# Calculated minimum direct gaps of crystals that contain gallium

For 15 crystals that contain gallium, the minimum direct gaps given below were calculated with GLLB-SC using GPAW. The calculations use structures relaxed earlier with PBE. Mean atomic mass is fixed by the formula and needs no calculation.

| crystal | structure | minimum direct gap (eV) | mean atomic mass (u) |
|---|---|---|---|
| Ga2Te3 | Cc | 1.41 | 104.45 |
| Ga2Se3 | Cc | 2.01 | 75.27 |
| Ga2TeS | Ima2 | 0.49 | 74.78 |
| GaAlAs2 | P-4m2 | 1.59 | 61.64 |
| Al5GaAs6 | Pmm2 | 2.52 | 54.51 |
| AlGaInP3 | P3m1 | 1.82 | 50.74 |
| Ga2S3 | Cc | 3.06 | 47.13 |
| GaAlP2 | Pmn2_1 | 2.47 | 39.66 |
| ScAlGaInN4 | Cm | 3.27 | 39.06 |
| AlGa2InO6 | R3 | 4.64 | 37.72 |
| Ga3AlN4 | P3m1 | 3.52 | 36.52 |
| ScGaN2 | P3m1 | 3.64 | 35.67 |
| ScGaN2 | R-3m | 3.95 | 35.67 |
| GaAl3N4 | Pm | 5.27 | 25.84 |
| Al3GaO6 | R-3 | 7.48 | 24.67 |

Minimum direct gap and mean atomic mass tend to move in opposite directions, a larger minimum direct gap mostly going with a lower mean atomic mass. The tendency does not hold for Ga2Se3 and GaAlAs2: the minimum direct gap of Ga2Se3 is larger (2.01 eV against 1.59 eV), while its mean atomic mass is higher (75.27 u against 61.64 u).